## Band gap and formation energy across crystals of space group P1

For 11 crystals of space group P1, the band gap and formation energy were calculated with PBE. The calculations were run in VASP 6.6.1, and the results are collected in the table below. The mean atomic mass is determined by the formula and does not depend on the calculations.

| crystal | mean atomic mass (u) | band gap (eV) | formation energy (eV/atom) |
|---|---|---|---|
| ZrHfTi2N4O2 | 45.35 | 1.705 | -2.01 |
| Al2Ga3InP6 | 46.98 | 1.623 | -0.45 |
| Mg2ZnCdTe4 | 92.10 | 1.334 | -0.66 |
| Y2Ga9InN12 | 45.34 | 1.277 | -0.51 |
| AlIn5AsP5 | 69.24 | 0.697 | -0.28 |
| MgMo2P2O10 | 29.21 | 0.283 | -2.14 |
| ZrW3O8 | 64.23 | 0.000 | -2.00 |
| NbWMo2Si4Ge4 | 72.63 | 0.000 | -0.26 |
| Ga4Sb2AsP | 78.54 | 0.000 | -0.23 |
| HfSn3TeSe2S5 | 81.71 | 0.000 | -0.54 |
| Ti2TaVO8 | 37.97 | 0.000 | -2.82 |

The band gap does not follow the mean atomic mass in any evident way.